### Crystals that contain indium and their calculated longitudinal speed of sound and maximum zone-centre phonon frequency without LO shift

In the table below are the longitudinal speed of sound and maximum zone-centre phonon frequency without LO shift of 13 crystals that contain indium. These values were not taken from elsewhere but calculated by us with PET-MAD-S 1.6 in UPET. Unlike the other columns, the mean atomic mass was not calculated but taken from the formula of each crystal.

| crystal | longitudinal speed of sound (km/s) | mean atomic mass (u) | max. phonon at Γ, no LO shift (cm⁻¹) |
|---|---|---|---|
| Y2Sc2InN5 (Immm) | 7.59 | 45.3 | 616 |
| ScInN2 (I-42d) | 6.22 | 46.9 | 597 |
| YSc2In3N6 (P3m1) | 6.96 | 50.6 | 629 |
| InB5Sb4As2 (P3m1) | 5.41 | 67.1 | 639 |
| GaIn2AsP2 (Cm) | 4.76 | 72.7 | 345 |
| Y6GaInC2 (Fm-3m) | 5.71 | 74.2 | 522 |
| AlInHgTe2S2 (C2) | 3.22 | 94.5 | 436 |
| GaIn2BiP2 (P3m1) | 4.03 | 95.0 | 337 |
| Ga2InHg3C3 (P-62m) | 3.76 | 99.1 | 761 |
| In4BiSbP2 (Cm) | 3.67 | 106.5 | 301 |
| AlGaIn4Sb6 (P3m1) | 3.73 | 107.2 | 310 |
| Ga2InBi3 (P3m1) | 3.09 | 146.9 | 181 |
| InIrBi (half-Heusler) | 3.41 | 172.0 | 130 |

Among these crystals, Y2Sc2InN5 has the highest longitudinal speed of sound, at 7.59 km/s, while Ga2InBi3 has the lowest, at 3.09 km/s. On the whole, crystals with a higher mean atomic mass tend to have a lower longitudinal speed of sound, although the trend is not without exceptions. Against this trend, AlGaIn4Sb6 combines a higher mean atomic mass than AlInHgTe2S2 (107.2 u versus 94.5 u) with a longitudinal speed of sound that is higher (3.73 km/s versus 3.22 km/s). The 3 crystals that contain scandium have a mean longitudinal speed of sound of 6.92 km/s, against 4.08 km/s for the remaining ones.